The table below gives the calculated volume per atom and density of 14 crystals that contain indium, obtained with PBEsol in Quantum ESPRESSO 7.5. The mean atomic mass follows from the formula alone and needs no calculation. Some of these crystals exist only on paper, and calculations of this sort do not show which of them can be made.

| crystal | volume per atom (Å³) | density (g/cm³) | mean atomic mass (u) |
|---|---|---|---|
| In2CuAgCl8 (P-4) | 27.986 | 3.4 | 57.1 |
| AlInB4N6 (Cm) | 7.912 | 4.7 | 22.4 |
| YAl2InO6 (Cm) | 12.301 | 4.8 | 35.4 |
| In4SbAsP2 (P-4m2) | 28.199 | 5.3 | 89.7 |
| In3P2N (Pm) | 21.632 | 5.4 | 70.1 |
| Ga2InAs3 (I-4m2) | 24.489 | 5.4 | 79.8 |
| Al2InN3 (Immm) | 9.821 | 5.9 | 35.1 |
| Ga5InN6 (R3) | 12.003 | 6.3 | 45.6 |
| ScInN2 (P-3m1) | 11.810 | 6.6 | 46.9 |
| ZnIn2SiO6 (P4/mmm) | 10.213 | 6.8 | 41.9 |
| InTlSe2 (I4/mcm) | 27.066 | 7.3 | 119.3 |
| Zr6InCoSb (P-62m) | 20.636 | 7.5 | 93.7 |
| In2Cu (Cmmm) | 19.673 | 8.2 | 97.7 |
| InNiAu (P3m1) | 16.176 | 12.7 | 123.5 |

On the whole, the volume per atom is larger where the mean atomic mass is higher. Not every pair fits. InNiAu has a mean atomic mass of 123.5 u and In2CuAgCl8 one of 57.1 u, yet the volume per atom of InNiAu (16.176 Å³) is smaller than that of In2CuAgCl8 (27.986 Å³). Splitting the table, the 3 crystals that contain aluminium give a mean volume per atom of 10.011 Å³, the remainder 19.989 Å³. The largest volume per atom belongs to In4SbAsP2 (28.199 Å³), the smallest volume per atom to AlInB4N6 (7.912 Å³).